# Survey of crystals that contain nickel with respect to density of states near the Fermi level, Fermi velocity and c-axis Drude plasma energy

Calculations with r2SCAN in the unnamed plane-wave code were carried out for 7 crystals that contain nickel. The table gives the resulting density of states near the Fermi level, Fermi velocity and c-axis Drude plasma energy. The crystal structures used in these calculations had previously been relaxed with PBEsol.

```json
[
  {"crystal": "TiAlNiRh (P4mm)", "DOS within 0.2 eV of the Fermi level (states/eV per atom)": 0.739, "mean Fermi velocity (×10⁵ m/s)": 3.3, "c-axis Drude plasma energy (eV)": 5.5},
  {"crystal": "CoNiCuMo (I-4m2)", "DOS within 0.2 eV of the Fermi level (states/eV per atom)": 0.724, "mean Fermi velocity (×10⁵ m/s)": 3.0, "c-axis Drude plasma energy (eV)": 2.1},
  {"crystal": "NiS (NiAs type)", "DOS within 0.2 eV of the Fermi level (states/eV per atom)": 0.604, "mean Fermi velocity (×10⁵ m/s)": 3.6, "c-axis Drude plasma energy (eV)": 5.7},
  {"crystal": "NiCu3 (P-6m2)", "DOS within 0.2 eV of the Fermi level (states/eV per atom)": 0.488, "mean Fermi velocity (×10⁵ m/s)": 5.7, "c-axis Drude plasma energy (eV)": 5.9},
  {"crystal": "NiAs (NiAs type)", "DOS within 0.2 eV of the Fermi level (states/eV per atom)": 0.486, "mean Fermi velocity (×10⁵ m/s)": 6.4, "c-axis Drude plasma energy (eV)": 6.8},
  {"crystal": "AlNiPt (I4mm)", "DOS within 0.2 eV of the Fermi level (states/eV per atom)": 0.421, "mean Fermi velocity (×10⁵ m/s)": 5.5, "c-axis Drude plasma energy (eV)": 6.0},
  {"crystal": "TaNi2 (I4/mmm)", "DOS within 0.2 eV of the Fermi level (states/eV per atom)": 0.392, "mean Fermi velocity (×10⁵ m/s)": 4.5, "c-axis Drude plasma energy (eV)": 3.9}
]
```

- There is a general tendency for the c-axis Drude plasma energy to be higher in crystals with a higher Fermi velocity.
- The tendency does not hold for NiCu3 and AlNiPt: with 5.7 ×10⁵ m/s the Fermi velocity of NiCu3 is higher than the 5.5 ×10⁵ m/s of AlNiPt, while the c-axis Drude plasma energy of NiCu3, 5.9 eV, is lower than that of AlNiPt, 6.0 eV.
- Of the crystals in the table, NiAs has the highest c-axis Drude plasma energy at 6.8 eV, and CoNiCuMo the lowest at 2.1 eV.